Using FLEUR with PBEsol, the band gaps were calculated for 7 crystals that contain tin, and the table below gives the values. Prior to the calculations reported here, each structure was relaxed with PBE. Unlike the other columns, the mean atomic mass is not calculated but follows directly from the formula.

```json
[
  {"crystal": "Sn3N4 (Fd-3m)", "band gap (eV)": 0.18, "mean atomic mass (u)": 58.9},
  {"crystal": "CuAg2Sn (Pmmn)", "band gap (eV)": 0.00, "mean atomic mass (u)": 99.5},
  {"crystal": "Ni2CuSn (P4/mmm)", "band gap (eV)": 0.00, "mean atomic mass (u)": 74.9},
  {"crystal": "SnPb2S3 (P2_1/m)", "band gap (eV)": 0.17, "mean atomic mass (u)": 104.9},
  {"crystal": "Sc2GeSnTe5 (Cm)", "band gap (eV)": 0.44, "mean atomic mass (u)": 102.1},
  {"crystal": "SnS (Pnma)", "band gap (eV)": 0.85, "mean atomic mass (u)": 75.4},
  {"crystal": "AuSn (NiAs type)", "band gap (eV)": 0.00, "mean atomic mass (u)": 157.8}
]
```

As far as this table shows, the mean atomic mass cannot be told from the band gap. As a rule, the band gaps obtained with PBEsol are smaller than measured band gaps.